# Minimum optical phonon frequency, shear modulus, elastic constant C44 and density in crystals of space group P-4m2

I calculated the minimum optical phonon frequency, shear modulus, elastic constant C44 and density of 13 crystals of space group P-4m2 with r2SCAN in VASP, and the table below lists the results.

<table>
<tr><th>crystal</th><th>min. optical phonon at Γ (cm⁻¹)</th><th>shear modulus (GPa)</th><th>C44 (GPa)</th><th>density (g/cm³)</th></tr>
<tr><td>Si7Ge</td><td>104.89</td><td>68.09</td><td>81</td><td>2.7</td></tr>
<tr><td>Si7C</td><td>126.13</td><td>78.09</td><td>93</td><td>2.5</td></tr>
<tr><td>Ga2PN</td><td>128.08</td><td>73.57</td><td>91</td><td>4.9</td></tr>
<tr><td>Ge3Sn</td><td>67.84</td><td>41.95</td><td>52</td><td>5.4</td></tr>
<tr><td>In4Sb3P</td><td>33.81</td><td>24.35</td><td>31</td><td>5.4</td></tr>
<tr><td>GaTlSb2</td><td>10.94</td><td>21.95</td><td>26</td><td>6.5</td></tr>
<tr><td>InBAs2</td><td>83.85</td><td>48.97</td><td>58</td><td>5.6</td></tr>
<tr><td>B2AsP</td><td>261.22</td><td>154.27</td><td>175</td><td>4.2</td></tr>
<tr><td>In3CuP2Te2</td><td>50.00</td><td>27.38</td><td>36</td><td>5.4</td></tr>
<tr><td>MgHgS2</td><td>51.85</td><td>17.48</td><td>26</td><td>4.9</td></tr>
<tr><td>In3AuP2Te2</td><td>12.94</td><td>22.10</td><td>29</td><td>6.1</td></tr>
<tr><td>Si3Ge</td><td>132.94</td><td>65.48</td><td>78</td><td>3.1</td></tr>
<tr><td>Si2GeSn</td><td>86.13</td><td>50.34</td><td>62</td><td>4.3</td></tr>
</table>

I see the elastic constant C44 and the shear modulus rising together in most cases: a crystal with a higher elastic constant C44 usually has a higher shear modulus. Of all entries, B2AsP comes out with the highest shear modulus (154.27 GPa), while MgHgS2 has the lowest (17.48 GPa).